Calculations with PBE in VASP were carried out for 9 vanadium-doped crystals. The table gives the resulting substitution energy and distance to the site's neighbours.

<table>
<tr><th>crystal</th><th>crystal structure</th><th>defect</th><th>substitution energy (eV)</th><th>mean distance to neighbours (Å)</th></tr>
<tr><td>ZrP2</td><td>Pnma</td><td>V-doped, cell of 24 atoms</td><td>2.3</td><td>2.62</td></tr>
<tr><td>Ta2NbSi6</td><td>C222</td><td>V-doped, cell of 36 atoms</td><td>0.4</td><td>2.66</td></tr>
<tr><td>HfSi2</td><td>Fddd</td><td>V-doped, cell of 36 atoms</td><td>0.6</td><td>2.90</td></tr>
<tr><td>TiTaSi2C4</td><td>P3m1</td><td>V-doped, cell of 32 atoms</td><td>0.7</td><td>1.95</td></tr>
<tr><td>ZrHf3O8</td><td>Pmm2</td><td>V-doped, cell of 24 atoms</td><td>4.1</td><td>1.85</td></tr>
<tr><td>ZrN</td><td>I4/mmm</td><td>V-doped, +3% biaxial strain in the (001) plane, cell of 32 atoms</td><td>2.4</td><td>2.30</td></tr>
<tr><td>NaNbWO6</td><td>R3</td><td>V-doped, cell of 36 atoms</td><td>1.8</td><td>1.92</td></tr>
<tr><td>Hf5Si3N</td><td>P6_3/mcm</td><td>V-doped, cell of 36 atoms</td><td>0.0</td><td>2.65</td></tr>
<tr><td>Ta</td><td>bcc</td><td>V-doped, cell of 32 atoms</td><td>0.2</td><td>2.82</td></tr>
</table>

The largest distance to the site's neighbours in the table belongs to V-doped HfSi2 (2.90 Å), the smallest to V-doped ZrHf3O8 (1.85 Å). Crystals with a higher substitution energy tend to have a smaller distance to the site's neighbours, although the relation is not strict. One departure from the trend concerns V-doped HfSi2 and V-doped Hf5Si3N. With a substitution energy of 0.6 eV, V-doped HfSi2 lies above V-doped Hf5Si3N at 0.0 eV, but its distance to the site's neighbours, 2.90 Å, is larger than that of V-doped Hf5Si3N, 2.65 Å. Defect energies are stated for neutral defects, with atoms exchanged with the pure elements.